# Electron affinity, band gap and ionisation energy of films with (010) faces

In this section we compare 9 films with (010) faces. With vdW-DF-cx in SIESTA, we calculate their electron affinity, band gap and ionisation energy, which the table lists. The crystal structures come from an earlier relaxation with PBEsol.

| crystal | crystal structure | film | electron affinity (eV) | band gap (eV) | ionisation energy (eV) |
|---|---|---|---|---|---|
| TaVO5(010) | P2_1/m | 5.6 Å | 4.68 | 2.04 | 6.722 |
| HfTiO4(010) | P2_12_12 | 7.6 Å | 3.73 | 2.61 | 6.336 |
| GaAgTeSe(010) | Cc | 8.6 Å | 3.87 | 1.39 | 5.256 |
| Sc2S3(010) | C2/m | 21.9 Å | 4.24 | 0.99 | 5.227 |
| LiLa2TaO6(010) | P2_1/c | 5.8 Å | 1.48 | 3.59 | 5.078 |
| CsGaSe3(010) | P2_1/c | 19.2 Å | 2.22 | 1.88 | 4.097 |
| MgZnO2(010) | C2/m | 4.5 Å | 3.81 | 0.23 | 4.043 |
| ZrS2(010) | P2_1/c | 9.5 Å | 3.18 | 0.75 | 3.926 |
| NbNO(010) | P2_1/c | 10.0 Å | 2.12 | 0.93 | 3.049 |

The band gap ranges from 0.23 eV for MgZnO2(010) up to 3.59 eV for LiLa2TaO6(010). Most crystals follow one pattern here: the higher the ionisation energy, the larger the band gap. Compared with LiLa2TaO6(010), TaVO5(010) goes against the trend. It has a higher ionisation energy, 6.722 eV instead of 5.078 eV, and still its band gap of 2.04 eV is smaller than the 3.59 eV of LiLa2TaO6(010). Sc2S3(010) and CsGaSe3(010) also break the trend. The ionisation energy of Sc2S3(010) is higher (5.227 eV versus 4.097 eV), yet Sc2S3(010) has a smaller band gap, 0.99 eV against 1.88 eV. CsGaSe3(010) and MgZnO2(010) have nearly the same ionisation energy (4.097 eV and 4.043 eV), but their band gaps differ clearly (1.88 eV and 0.23 eV).